## Computed band gap and effective electron mass for a set of crystals that contain arsenic

The table lists the band gap and effective electron mass of 12 crystals that contain arsenic. All values were calculated with PBE+D4 in CP2K. All calculations start from structures that had been relaxed with PBE.

```
crystal        structure  band gap (eV)  electron mass (mₑ)
AlGa5As6              R3          0.358                0.03
Ga2InAsP2           Imm2          0.435                0.04
Ga3As2P             Imm2          0.528                0.04
Al5Ga4In3As12         P1          0.537                0.04
B4SbAs2P            Pmm2          0.692                0.30
GaAlAs2             P3m1          0.722                0.05
Al4SbAs2P           Pmm2          0.767                0.24
Al5Sb2As3           Imm2          0.844                0.35
Al5GaAs6            Pmm2          1.406                0.10
AgAu3As4O12           C2          1.495                0.73
Al3As2P             C222          1.499                0.38
Al3AsP2             P3m1          1.663                0.35
```

The band gap ranges from 0.358 eV for AlGa5As6 to 1.663 eV for Al3AsP2. Crystals with a larger effective electron mass tend to have a larger band gap. The trend does not hold for B4SbAs2P relative to Al5GaAs6. The effective electron mass is larger for B4SbAs2P (0.30 mₑ) than for Al5GaAs6 (0.10 mₑ). The band gap of B4SbAs2P (0.692 eV) is nonetheless smaller than that of Al5GaAs6 (1.406 eV).

Calculations of this kind do not show whether all of these crystals can be made. Some of them exist only on paper.